For 9 crystals of space group R-3m, formation energy and volume per atom were computed at the PET-OMat-S level with UPET 0.3.1, as listed below. Mean atomic mass comes from the formula, not from the calculations.

| crystal | mean atomic mass (u) | formation energy (eV/atom) | volume per atom (Å³) |
|---|---|---|---|
| Li3AgCl4 | 33.81 | −1.60 | 18.4 |
| Zr3N4 | 47.10 | −1.58 | 12.4 |
| Lu3N2 | 110.58 | −1.48 | 16.8 |
| TiNbC2 | 41.20 | −0.73 | 10.8 |
| MnAl2CoPt4 | 118.52 | −0.58 | 14.5 |
| Ge2Pb3S5 | 92.72 | −0.39 | 24.1 |
| Ti3Co4Rh | 60.28 | −0.39 | 12.8 |
| TiNbCo4 | 62.75 | −0.23 | 12.4 |
| CaAs2C | 50.48 | 0.20 | 30.9 |

- The volume per atom is largest for CaAs2C at 30.9 Å³ and smallest for TiNbC2 at 10.8 Å³.
- Sorting by volume per atom gives no recognizable pattern in formation energy.
- Averaged over the 3 crystals that contain titanium, the volume per atom is 12.0 Å³. The remaining entries average 19.5 Å³.